**Table of refractive index at 589 nm and extinction coefficient at 589 nm: crystals that contain sulfur**

The refractive index at 589 nm and extinction coefficient at 589 nm of 6 crystals that contain sulfur were computed in VASP at the mBJ level and are listed here. All calculations use structures previously relaxed with r2SCAN. Of the quantities shown, the mean atomic mass is the one set by the formula alone.

\begin{tabular}{lrrrr}
\hline
crystal & structure & refractive index at 589 nm & mean atomic mass (u) & extinction coefficient at 589 nm \\
\hline
CaAgAuSiS4 & C2 & 2.45 & 62.7 & 0.008 \\
CaAg2SiS4 & I222 & 2.43 & 51.5 & 0.006 \\
CaAu2SiS4 & I222 & 2.48 & 73.8 & 0.000 \\
AlGaTeSeS & Cc & 2.55 & 67.1 & 0.000 \\
Ga2TeSeS & Cc & 2.65 & 75.6 & 0.000 \\
Al2TeSeS & Cc & 2.45 & 58.5 & 0.000 \\
\hline
\end{tabular}

Ga2TeSeS has the highest refractive index at 589 nm, 2.65, while CaAg2SiS4 has the lowest, 2.43. Crystals with a higher mean atomic mass mostly have a higher refractive index at 589 nm as well. The tendency fails for CaAu2SiS4 and AlGaTeSeS. Although CaAu2SiS4 has the higher mean atomic mass, 73.8 u against 67.1 u, its refractive index at 589 nm of 2.48 is lower than the 2.55 of AlGaTeSeS. Averaged over the 3 crystals that contain calcium, the refractive index at 589 nm is 2.45, against 2.55 for the rest.